This table lists the mean nearest-neighbour distance, formation energy and density of 13 crystals of space group R-3m. All values were calculated with AM05 in VASP.

| crystal | mean nearest-neighbour distance (Å) | formation energy (eV/atom) | density (g/cm³) |
|---|---|---|---|
| MgCN2 | 1.4731 | -0.624 | 2.442 |
| CaGeN2 | 1.9008 | -0.126 | 3.312 |
| ZrSn3S8 | 2.5731 | -0.597 | 4.143 |
| NiRuSi4 | 2.3466 | -0.437 | 5.455 |
| Nb2AlC | 2.3515 | -0.441 | 6.373 |
| ZnPbS2 | 2.6585 | -0.419 | 6.835 |
| CdPbS2 | 2.7865 | -0.464 | 7.008 |
| AlPd | 2.6141 | -0.730 | 7.671 |
| Ti3Co4Cu | 2.4314 | -0.353 | 7.708 |
| TiPd | 2.7338 | -0.363 | 8.442 |
| FeCoNi2 | 2.4533 | 0.011 | 9.152 |
| AlAu | 2.6916 | -0.302 | 11.329 |
| AuPd | 2.7995 | -0.063 | 16.079 |

In most cases a larger mean nearest-neighbour distance goes with a higher density. The tendency does not always hold. For CdPbS2 the mean nearest-neighbour distance is 2.7865 Å, for FeCoNi2 it is 2.4533 Å. The density of CdPbS2 is 7.008 g/cm³, which is lower than the 9.152 g/cm³ of FeCoNi2. ZnPbS2 against Ti3Co4Cu breaks the tendency too. The mean nearest-neighbour distance is 2.6585 Å for ZnPbS2 and 2.4314 Å for Ti3Co4Cu, so ZnPbS2 has the larger mean nearest-neighbour distance. Even so, ZnPbS2 has the lower density, with 6.835 g/cm³ against 7.708 g/cm³. The mean density is 10.731 g/cm³ for the 3 crystals that contain palladium. It is 6.376 g/cm³ for all the others.